**Calculated maximum atomic spin moment and degree of spin polarisation near the Fermi level for crystals that contain iron**

Below you'll find maximum atomic spin moment and degree of spin polarisation near the Fermi level for 15 crystals that contain iron. These are calculated values (WC, run in Quantum ESPRESSO 7.5). Structural relaxation was done separately, with PBE, before any of these values were calculated. Mean atomic mass is just worked out from the formula, so it isn't a computed result like the other columns.

\begin{tabular}{lrrrr}
\hline
crystal & structure & mean atomic mass (u) & max. spin moment of an atom (μB) & degree of spin polarisation (\%) \\
\hline
MnFePt6 & P4/mmm & 160 & 3.850 & 4 \\
Ba2FeMoO6 & Fm-3m & 52 & 3.568 & 100 \\
MnFeNi3Pd3 & P4mm & 76 & 3.496 & 48 \\
MnFeNi3Pt3 & P4mm & 109 & 3.451 & 34 \\
FeNi2O3 & P-3m1 & 37 & 3.414 & 28 \\
Ba2TaFeO6 & P4/mmm & 61 & 3.374 & 59 \\
MnFeCo3Ni3 & P4mm & 58 & 3.035 & 40 \\
FePt & P4/mmm & 125 & 3.012 & 42 \\
Ca2NbFeO6 & P4/mmm & 32 & 2.991 & 38 \\
Fe5Co4Ni & P4/mmm & 57 & 2.838 & 66 \\
FeCo2Pt2 & I4/mmm & 113 & 2.767 & 57 \\
FeCo2Ni2 & I4/mmm & 58 & 2.613 & 70 \\
FeCo3 & P-6m2 & 58 & 2.562 & 66 \\
Fe3CoN & R3m & 48 & 1.843 & 40 \\
YFe2ReSi2 & Cmmm & 74 & 1.602 & 30 \\
\hline
\end{tabular}

The degree of spin polarisation near the Fermi level ranges from 4 % for MnFePt6 up to 100 % for Ba2FeMoO6. There's no clear trend linking the degree of spin polarisation near the Fermi level to the maximum atomic spin moment among these crystals. One caveat: these calculations say nothing about whether every crystal here can be made, and some are purely hypothetical.